Results for magnesium-doped crystals: substitution energy and change in volume per atom

The table lists the substitution energy and change in volume per atom of 15 magnesium-doped crystals, as calculated at the PBE level with the unnamed plane-wave code.

```
crystal      crystal structure                                                             defect  substitution energy (eV)  change in volume (%)
Si5Sn                     P3m1                                         Mg-doped, cell of 24 atoms                       1.3                   2.1
AlCuSiSe4                 Ama2                                         Mg-doped, cell of 42 atoms                      -1.9                   1.8
In4CuAg                   I422                                         Mg-doped, cell of 24 atoms                       0.1                   1.0
InAgSe2                  I-42d                                         Mg-doped, cell of 32 atoms                      -1.4                   0.8
Ga2InAs2P                 P3m1                                         Mg-doped, cell of 24 atoms                       0.0                   0.7
NaSrIn3P4                P-43m                                         Mg-doped, cell of 36 atoms                      -0.9                   0.6
AlAg6Bi                   Pmm2                                         Mg-doped, cell of 32 atoms                      -0.5                   0.3
AlGa3In2As6               P3m1                                         Mg-doped, cell of 48 atoms                       0.5                   0.3
YSc3Al2N6                   C2                                         Mg-doped, cell of 36 atoms                       1.3                   0.2
InGaZnO4                   R3m                                         Mg-doped, cell of 49 atoms                      -2.6                  -0.1
Zn2In2CdO6                 R3m                                         Mg-doped, cell of 44 atoms                      -2.6                  -0.1
Si9C                     I-4m2                                         Mg-doped, cell of 50 atoms                      -0.1                  -0.1
Sc3InN4                   Pmm2  Mg-doped, +2% biaxial strain in the (001) plane, cell of 32 atoms                       3.2                  -0.3
NaMnO2                    P2/c                                         Mg-doped, cell of 32 atoms                      -0.2                  -1.7
NaCuO2                    C2/m                                         Mg-doped, cell of 48 atoms                      -1.8                  -2.1
```

No systematic dependence of the change in volume per atom on the substitution energy can be discerned from these data. When the crystals are divided according to whether they contain oxygen, mean changes in volume per atom of -1.0 % (for the 4 that do) and 0.7 % (for the others) are found.